The values in this table come from PET-OMat-S calculations in UPET 0.3.1 and cover the formation energy and mean nearest-neighbour distance of 7 crystals that contain platinum. The mean atomic mass column derives from the formula of each crystal, not from the calculations.

\begin{tabular}{lrrrr}
\hline
crystal & structure & mean atomic mass (u) & formation energy (eV/atom) & mean nearest-neighbour distance (Å) \\
\hline
CePt & Cmcm & 167.60 & -1.0795 & 2.97 \\
Mn6PtOsN2 & P4/mmm & 74.30 & -0.2825 & 2.08 \\
Co2Ni2Pt & R-3m & 86.07 & 0.0397 & 2.48 \\
Al4CoNiPt2 & P4/mmm & 76.96 & -0.7737 & 2.60 \\
NiPtSi2 & Pm & 77.49 & -0.5616 & 2.37 \\
PdPt2 & P6\_3/mmc & 165.53 & 0.1110 & 2.63 \\
Pt2IrMo3Si3 & P3m1 & 106.05 & -0.1539 & 2.51 \\
\hline
\end{tabular}

Crystals with a larger mean nearest-neighbour distance mostly have a higher mean atomic mass as well. Counter to this tendency, the mean atomic mass of Al4CoNiPt2 (76.96 u) is lower than that of Co2Ni2Pt (86.07 u), even though the mean nearest-neighbour distance of Al4CoNiPt2 is larger (2.60 Å vs 2.48 Å). A close match in mean nearest-neighbour distance (2.60 Å for Al4CoNiPt2, 2.63 Å for PdPt2) comes with a clear difference in mean atomic mass (76.96 u for Al4CoNiPt2, 165.53 u for PdPt2). Mn6PtOsN2 marks the lower end of the mean nearest-neighbour distance values with 2.08 Å, and CePt the upper end with 2.97 Å.